Computed effective electron mass, minimum direct gap and formation energy across crystals of space group C2

We report here the effective electron mass, minimum direct gap and formation energy of 9 crystals of space group C2. Each value comes from a PBE calculation run in Quantum ESPRESSO.

| crystal | electron mass (mₑ) | minimum direct gap (eV) | formation energy (eV/atom) |
|---|---|---|---|
| ZrSiO4 | 0.675 | 4.844 | -3.0174 |
| Hf2GeO6 | 0.625 | 4.458 | -2.7254 |
| Li2HfMoO6 | 4.188 | 2.728 | -2.4599 |
| LiScAs2O7 | 0.596 | 3.523 | -1.8763 |
| Zn2GeO3 | 0.812 | 2.487 | -1.2398 |
| Cu4SiCO6 | 0.960 | 1.550 | -1.0398 |
| Au2AsPO8 | 3.002 | 1.729 | -0.9778 |
| Ga6AsP5 | 0.087 | 1.316 | -0.4136 |
| ZnHg2Te3 | 0.231 | 0.851 | -0.1695 |

Among these crystals, ZnHg2Te3 has the highest formation energy (-0.1695 eV/atom), while ZrSiO4 has the lowest (-3.0174 eV/atom). The formation energy and the minimum direct gap tend to move in opposite directions: a higher formation energy usually comes with a smaller minimum direct gap. Not every pair follows the rule. For LiScAs2O7 the formation energy is -1.8763 eV/atom and for Li2HfMoO6 it is -2.4599 eV/atom, yet the minimum direct gap of LiScAs2O7 (3.523 eV) is larger than that of Li2HfMoO6 (2.728 eV).